## Values of mean nearest-neighbour distance and density in a set of crystals of space group Cmmm

The table lists the mean nearest-neighbour distance and density of 12 crystals of space group Cmmm, calculated with PET-MAD-S 1.6 in UPET. The listed mean atomic mass derives from composition alone, not from the calculations.

<table>
<tr><th>crystal</th><th>mean nearest-neighbour distance (Å)</th><th>density (g/cm³)</th><th>mean atomic mass (u)</th></tr>
<tr><td>ZrTi2NbN4</td><td>2.188</td><td>6.6</td><td>42</td></tr>
<tr><td>NbRuW2O8</td><td>1.976</td><td>8.6</td><td>57</td></tr>
<tr><td>VW3</td><td>2.665</td><td>16.3</td><td>151</td></tr>
<tr><td>Ag3Au</td><td>2.835</td><td>12.2</td><td>130</td></tr>
<tr><td>RbNb2O5</td><td>2.110</td><td>5.7</td><td>44</td></tr>
<tr><td>TaW3</td><td>2.743</td><td>18.5</td><td>183</td></tr>
<tr><td>Ti2Ru3W</td><td>2.667</td><td>10.9</td><td>97</td></tr>
<tr><td>W2MoO9</td><td>1.896</td><td>5.6</td><td>51</td></tr>
<tr><td>NbW3</td><td>2.742</td><td>16.3</td><td>161</td></tr>
<tr><td>Sc3InN4</td><td>2.248</td><td>5.4</td><td>38</td></tr>
<tr><td>Ti2TaNbN4</td><td>2.145</td><td>8.7</td><td>53</td></tr>
<tr><td>Ge3SnO8</td><td>1.901</td><td>6.4</td><td>39</td></tr>
</table>

Ag3Au has the largest mean nearest-neighbour distance (2.835 Å) and W2MoO9 the smallest mean nearest-neighbour distance (1.896 Å). Across the table, a larger mean nearest-neighbour distance and a higher density generally occur together. Compared with NbRuW2O8, Sc3InN4 has a larger mean nearest-neighbour distance (2.248 Å versus 1.976 Å) and yet a lower density (5.4 g/cm³ versus 8.6 g/cm³). Going down the group, the mean nearest-neighbour distance rises at each step: VW3 2.665 Å, NbW3 2.742 Å, TaW3 2.743 Å.